### Computed ionisation energy and band gap of single layers

Below are ionisation energy and band gap of 8 single layers, calculated with r2SCAN using VASP. The crystal structures were relaxed beforehand with rev-vdW-DF2.

```
crystal,ionisation energy (eV),band gap (eV)
SnO,5.687,2.87
WS2,5.888,2.01
MoO3,8.852,1.96
WSe2,5.275,1.74
WTe2,4.806,1.21
B3P2N,4.532,1.19
BP,5.272,1.11
BAs,5.122,1.00
```

The band gap is largest for SnO and smallest for BAs, at 2.87 eV and 1.00 eV respectively. As a rule, the entries with a higher ionisation energy are also those with a larger band gap. The trend does not hold for MoO3 and SnO. Although the ionisation energy of MoO3 is higher (8.852 eV versus 5.687 eV), its band gap is smaller (1.96 eV versus 2.87 eV).